# Calculated formation energy, lattice parameter a and elastic constant C12 for crystals of the Cu3Au type that contain platinum

The table lists the formation energy, lattice parameter a and elastic constant C12 of 9 crystals of the Cu3Au type that contain platinum, calculated with PET-OMAD-S in UPET. Mean atomic masses need no calculation of the kind above. They are read off the chemical formula.

| crystal | formation energy (eV/atom) | mean atomic mass (u) | a (Å) | C12 (GPa) |
|---|---|---|---|---|
| AgPt3 | 0.03 | 173.28 | 3.94 | 192.2 |
| Pd3Pt | −0.03 | 128.59 | 3.88 | 202.4 |
| Cu3Pt | −0.13 | 96.43 | 3.67 | 163.6 |
| CdPt3 | −0.17 | 174.41 | 3.98 | 172.9 |
| ZnPt3 | −0.32 | 162.66 | 3.87 | 182.7 |
| InPt3 | −0.37 | 175.01 | 3.99 | 175.9 |
| Pt3Sn | −0.40 | 175.99 | 4.00 | 173.2 |
| ScPt3 | −1.05 | 157.55 | 3.95 | 154.1 |
| ZrPt3 | −1.05 | 169.12 | 3.99 | 162.5 |

Pd3Pt has the highest elastic constant C12 in the table, 202.4 GPa, and ScPt3 has the lowest elastic constant C12, 154.1 GPa. Compared pair by pair, the crystal whose formation energy is higher usually has the higher elastic constant C12 too. Cu3Pt and InPt3 run counter to this tendency. The formation energy of Cu3Pt (−0.13 eV/atom) exceeds that of InPt3 (−0.37 eV/atom), whereas the elastic constant C12 of Cu3Pt (163.6 GPa) is lower than that of InPt3 (175.9 GPa).